**Computed volumes per atom of crystals that contain niobium**

We calculated the volumes per atom of 11 crystals that contain niobium with PET-OMat-S. The runs were done in UPET. The table below collects the results. The mean atomic mass follows from the composition. It is not an output of the calculations.

```
crystal,structure,volume per atom (Å³),mean atomic mass (u)
ZrNbCrN3,Imm2,10.8,46
TaNb2N3,I4/mmm,11.1,68
TiNbV2O8,Cmmm,11.1,31
Nb4C3N,P-6m2,11.6,53
LaNbSi2O8,I-4m2,12.2,35
NbMnSi2,Pmn2_1,13.6,51
TaNbMo6,P4/mmm,16.7,106
Nb5P6,P6_3/mcm,17.2,59
Nb3As,Pm-3n,17.3,88
Nb2W,P-3m1,17.5,123
ScNb3,P2/m,19.2,81
```

The volume per atom spans from 10.8 Å³ for ZrNbCrN3 to 19.2 Å³ for ScNb3. We observe a positive trend between the mean atomic mass and the volume per atom. Exceptions may occur. An exception appears for TaNb2N3 and NbMnSi2. Their mean atomic masses are 68 u and 51 u, so the mean atomic mass of TaNb2N3 is higher. Their volumes per atom are 11.1 Å³ and 13.6 Å³, so the volume per atom of TaNb2N3 is smaller. TaNbMo6 and ScNb3 form one more exception. The higher mean atomic mass belongs to TaNbMo6 (106 u, compared with 81 u for ScNb3). The volume per atom of TaNbMo6, at 16.7 Å³, is smaller than the 19.2 Å³ found for ScNb3. The mean volume per atom is 11.2 Å³ over the 3 crystals that contain nitrogen. It is 15.6 Å³ over the remaining crystals.